Summary of outward shift of the neighbours and maximum shift of a host atom for phosphorus vacancies

The table lists the outward shift of the neighbours and maximum shift of a host atom of 13 phosphorus vacancies, calculated with PBEsol in GPAW 26.7.0.

| crystal | crystal structure | defect | mean outward shift of neighbours (Å) | max. shift of a host atom (Å) |
|---|---|---|---|---|
| FePI | Pmn2_1 | P vacancy, cell of 23 atoms | 0.263 | 0.286 |
| AlBP2 | P3m1 | P vacancy (site 5 of 6), cell of 47 atoms | 0.256 | 0.310 |
| KSnP | P6_3mc | P vacancy, cell of 23 atoms | 0.243 | 0.260 |
| Hf3Si3P8 | C2 | P vacancy (site 4 of 4), cell of 27 atoms | 0.103 | 0.304 |
| SiP2 | Pa-3 | P vacancy, cell of 23 atoms | 0.051 | 0.193 |
| Nb2AsP | Cm | P vacancy (site 2 of 2), cell of 23 atoms | 0.027 | 0.059 |
| TaNbAsP | Cm | P vacancy (site 1 of 2), cell of 23 atoms | 0.012 | 0.049 |
| ZrCuSiP | P4/nmm | P vacancy, cell of 31 atoms | -0.015 | 0.081 |
| NaZnP | P4/nmm | P vacancy, cell of 23 atoms | -0.110 | 0.115 |
| NbP2 | C2/m | P vacancy (4-fold site), cell of 35 atoms | -0.191 | 0.198 |
| In5As2P3 | Cm | P vacancy (site 1 of 3), cell of 29 atoms | -0.213 | 0.782 |
| Al6AsP5 | P3m1 | P vacancy (site 2 of 5), cell of 35 atoms | -0.248 | 0.533 |
| Al2SbP | P-4m2 | P vacancy, cell of 31 atoms | -0.272 | 0.514 |

The maximum shift of a host atom ranged from 0.049 Å for the P vacancy in TaNbAsP to 0.782 Å for the P vacancy in In5As2P3. Across the table, the outward shift of the neighbours gave no clear indication of the maximum shift of a host atom. For the crystals that contain niobium, 3 in all, the mean maximum shift of a host atom came to 0.102 Å. The others averaged 0.338 Å.